**Table of lattice parameter c and mean nearest-neighbour distance for crystals of space group R-3m that contain oxygen**

The table below lists the lattice parameter c and mean nearest-neighbour distance of 9 crystals of space group R-3m that contain oxygen, calculated with SG4 in VASP.

<table>
<tr><th>crystal</th><th>c (Å)</th><th>mean nearest-neighbour distance (Å)</th></tr>
<tr><td>Mg2Al3GaO8</td><td>14.2512</td><td>1.932</td></tr>
<tr><td>NbGaO2</td><td>20.6936</td><td>2.119</td></tr>
<tr><td>Mg2AlGa3O8</td><td>14.2856</td><td>1.952</td></tr>
<tr><td>AlAgO2</td><td>18.2854</td><td>1.961</td></tr>
<tr><td>CoCuO2</td><td>16.8717</td><td>1.856</td></tr>
<tr><td>CoPdO2</td><td>17.6341</td><td>1.909</td></tr>
<tr><td>TaGaO2</td><td>21.1050</td><td>2.138</td></tr>
<tr><td>VGaO2</td><td>19.5474</td><td>2.001</td></tr>
<tr><td>CoPtO2</td><td>17.7357</td><td>1.912</td></tr>
</table>

Values of the mean nearest-neighbour distance extend from 2.138 Å in the case of TaGaO2 to 1.856 Å in the case of CoCuO2. As a rule, though with some exceptions, the lattice parameter c is larger for crystals whose mean nearest-neighbour distance is larger.

Compared with CoCuO2, Mg2Al3GaO8 has a larger mean nearest-neighbour distance (1.932 Å versus 1.856 Å) but a smaller lattice parameter c (14.2512 Å versus 16.8717 Å), contrary to the general pattern. For the series VGaO2 2.001 Å, NbGaO2 2.119 Å, TaGaO2 2.138 Å, whose members differ only in one element taken from successive periods of the same group, the mean nearest-neighbour distance increases at every step. Although the mean nearest-neighbour distance of Mg2AlGa3O8 (1.952 Å) is close to that of AlAgO2 (1.961 Å), the two crystals differ markedly in lattice parameter c, with 14.2856 Å and 18.2854 Å.